# Results for point defects in crystals that contain iron: density of states near the Fermi level, change in volume per atom, distance to the site's neighbours and maximum atomic spin moment

Calculations with PBE in VASP 6.6.1 were carried out for 11 point defects in crystals that contain iron. The table gives the resulting density of states near the Fermi level, change in volume per atom, distance to the site's neighbours and maximum atomic spin moment.

| crystal | crystal structure | defect | DOS within 0.4 eV of the Fermi level (states/eV per atom) | change in volume (%) | mean distance to neighbours (Å) | max. spin moment of an atom (μB) |
|---|---|---|---|---|---|---|
| FeNi3 | Cu3Au type | Zn-doped, cell of 32 atoms | 0.89 | 0.803 | 2.538 | 2.91 |
| FeCoNiPt | Pmmm | 25% Au, −1% biaxial strain in the (001) plane | 0.81 | 0.865 | 2.621 | 2.90 |
| Fe3Pt | Cu3Au type | 8.33% Co | 1.04 | −0.127 | 2.619 | 2.76 |
| Fe2Co3 | I4/mmm | 25% Zn | 0.79 | 0.888 | 2.488 | 2.73 |
| Fe3Ni2 | P4/mmm | 25% Co | 0.94 | 0.125 | 2.516 | 2.65 |
| Fe2TeSe | P-6m2 | As-doped, cell of 32 atoms | 1.05 | −0.414 | 2.591 | 2.36 |
| Fe | bcc | 6.25% Li | 0.98 | 0.184 | 2.455 | 2.34 |
| LaFeSi | P4/nmm | Mn-doped, cell of 24 atoms | 0.89 | 0.660 | 2.403 | 2.16 |
| Fe3N | P6_322 | 25% B | 0.83 | 1.163 | 1.974 | 2.14 |
| FeCoB | Fmmm | 12.5% C | 0.87 | −0.085 | 2.141 | 1.99 |
| HfFe2 | cubic Laves | 25% Mn | 0.89 | 0.218 | 2.480 | 1.92 |

A larger maximum atomic spin moment mostly goes together with a larger distance to the site's neighbours in this table. One departure from the trend concerns Zn-doped FeNi3 and Fe3Pt with 8.33% Co. With a maximum atomic spin moment of 2.91 μB, Zn-doped FeNi3 lies above Fe3Pt with 8.33% Co at 2.76 μB, but its distance to the site's neighbours, 2.538 Å, is smaller than that of Fe3Pt with 8.33% Co, 2.619 Å. The maximum atomic spin moment ranges from 1.92 μB for HfFe2 with 25% Mn to 2.91 μB for Zn-doped FeNi3. The mean maximum atomic spin moment is 2.82 μB for the 3 crystals that contain nickel and 2.30 μB for all other crystals in the table.